## Films that contain hafnium: density of states near the Fermi level and work function

For 6 films that contain hafnium, the density of states near the Fermi level and work function were calculated with revPBE using GPAW 26.7.0, and the results are collected in the following table. Before these calculations, the structures had been relaxed with PBEsol.

| crystal | crystal structure | film | DOS within 0.2 eV of the Fermi level (states/eV per atom) | work function (eV) |
|---|---|---|---|---|
| HfTa2Si3C6(11-20) | – | 10 Å, Hf at the surface | 0.300 | 2.95 |
| ZrHfC2(110) | P4/mmm | 9.3 Å | 0.173 | 3.80 |
| HfTiSi2(010) | Pmc2_1 | 10.2 Å | 0.676 | 3.82 |
| Sc3HfIn2(10-10) | – | 9 Å, Hf at the surface | 1.195 | 3.83 |
| HfSi(001) | Pnma | 10.4 Å | 0.613 | 3.92 |
| Zr3Hf(0001) | P6_3/mmc | 7.6 Å | 1.617 | 4.18 |

A larger work function usually goes together with a higher density of states near the Fermi level in this table. Not every pair follows this rule. With 3.80 eV against 2.95 eV, ZrHfC2(110) has a larger work function than HfTa2Si3C6(11-20), but its density of states near the Fermi level is lower: 0.173 states/eV per atom compared with 0.300 states/eV per atom.

The values of work function span the interval between HfTa2Si3C6(11-20), at 2.95 eV, and Zr3Hf(0001), at 4.18 eV. Although ZrHfC2(110) and Sc3HfIn2(10-10) are almost equal in work function, at 3.80 eV and 3.83 eV, their density of states near the Fermi level differs markedly: 0.173 states/eV per atom against 1.195 states/eV per atom. Averaged over the 3 crystals that contain silicon, the work function is 3.56 eV. For the remaining crystals the mean is 3.94 eV.